**Sheets that contain phosphorus: band gap and mean nearest-neighbour distance**

We consider 11 sheets that contain phosphorus. Their band gap and mean nearest-neighbour distance were calculated with the unnamed code at the r2SCAN level and are listed below.

| crystal | band gap (eV) | mean nearest-neighbour distance (Å) |
|---|---|---|
| ZrMoP2Cl2 | 0.000 | 2.462 |
| ZrPI | 2.046 | 2.716 |
| Sn2AsPCl2 | 1.930 | 2.406 |
| MnPS3 | 0.930 | 2.150 |
| MgZrP2S6 | 0.000 | 2.186 |
| Sn2BiPCl2 | 0.661 | 2.449 |
| Sn2SbPCl2 | 1.105 | 2.437 |
| MnPTe3 | 0.000 | 2.504 |
| Sn2PNCl2 | 0.959 | 2.229 |
| MgTiP2S6 | 0.640 | 2.154 |
| ZrSnP2Cl2 | 0.650 | 2.453 |

No clear connection between the mean nearest-neighbour distance and the band gap can be seen among these crystals.